## Gallium-doped crystals: calculated maximum gap near the Fermi level and distance to the site's neighbours

This table lists 11 gallium-doped crystals together with their maximum gap near the Fermi level and distance to the site's neighbours, each computed with r2SCAN as implemented in VASP.

```
crystal    crystal structure                      defect  max. gap near the Fermi level (eV)  mean distance to neighbours (Å)
SiO2                P4_2/mnm  Ga-doped, cell of 24 atoms                                6.07                            1.912
SiGe2SnO8               C2/m  Ga-doped, cell of 48 atoms                                2.89                            1.968
SiCO4                   P2_1  Ga-doped, cell of 24 atoms                                5.26                            1.839
SiSn             zinc blende  Ga-doped, cell of 32 atoms                                0.78                            2.441
SiGe3O8                  R-3  Ga-doped, cell of 24 atoms                                2.46                            1.998
Pb5Se4S                 R-3m  Ga-doped, cell of 30 atoms                                0.35                            2.905
CdHgS2                 P-4m2  Ga-doped, cell of 32 atoms                                0.57                            2.322
AlAgS2                 I-42d  Ga-doped, cell of 32 atoms                                2.37                            2.284
Al3BiSbAs               P3m1  Ga-doped, cell of 24 atoms                                0.29                            2.598
Hf3Si3N8                  C2  Ga-doped, cell of 28 atoms                                2.18                            2.041
Si7Sn                  P-43m  Ga-doped, cell of 32 atoms                                0.29                            2.417
```

Of the crystals considered, Ga-doped Pb5Se4S has the largest distance to the site's neighbours, at 2.905 Å, whereas Ga-doped SiCO4 has the smallest, at 1.839 Å. A larger distance to the site's neighbours is, for the most part, accompanied by a smaller maximum gap near the Fermi level. Ga-doped Pb5Se4S and Ga-doped Si7Sn run counter to this tendency. The distance to the site's neighbours of Ga-doped Pb5Se4S (2.905 Å) exceeds that of Ga-doped Si7Sn (2.417 Å), whereas the maximum gap near the Fermi level of Ga-doped Pb5Se4S (0.35 eV) is larger than that of Ga-doped Si7Sn (0.29 eV). A mean distance to the site's neighbours of 1.929 Å is obtained for the 4 crystals that contain oxygen, as opposed to 2.430 Å for the rest of the set.